**Table of density, maximum zone-centre phonon frequency without LO shift, minimum optical phonon frequency and volume per atom for elemental crystals**

For 13 elemental crystals, the density, maximum zone-centre phonon frequency without LO shift, minimum optical phonon frequency and volume per atom below were calculated with WC using SIESTA.

```
crystal        density (g/cm³)  max. phonon at Γ, no LO shift (cm⁻¹)  min. optical phonon at Γ (cm⁻¹)  volume per atom (Å³)
Ni (hcp)                   9.3                                   310                              165                  10.5
Co (hcp)                   9.4                                   243                              163                  10.4
Rh (hcp)                  12.5                                   245                              145                  13.7
Li (hcp)                   0.6                                   331                              138                  20.3
Sc (hcp)                   3.2                                   232                              134                  23.6
Ti (hcp)                   4.7                                   193                              119                  16.8
Si (P6_3/mmc)              2.3                                   512                               91                  20.4
Al (P6_3/mmc)              2.7                                   326                               84                  16.4
Lu (hcp)                  10.6                                   130                               75                  27.3
Zr (hcp)                   6.7                                   162                               65                  22.6
Sn (I4_1/amd)              7.2                                   137                               48                  27.5
La (P6_3/mmc)              6.7                                   108                               38                  34.6
In (P6_3/mmc)              7.4                                   118                               15                  25.8
```

Volume per atom and minimum optical phonon frequency tend to run opposite ways: a larger volume per atom mostly means a lower minimum optical phonon frequency. The tendency fails for Sc compared with Al: volume per atom 23.6 Å³ against 16.4 Å³, yet minimum optical phonon frequency 134 cm⁻¹ against 84 cm⁻¹, so its minimum optical phonon frequency is higher despite its larger volume per atom. Likewise, the volume per atom of Sn is larger than that of In (27.5 Å³ against 25.8 Å³), while its minimum optical phonon frequency is higher (48 cm⁻¹ against 15 cm⁻¹). Ni has the highest minimum optical phonon frequency in the table (165 cm⁻¹), In the lowest minimum optical phonon frequency (15 cm⁻¹).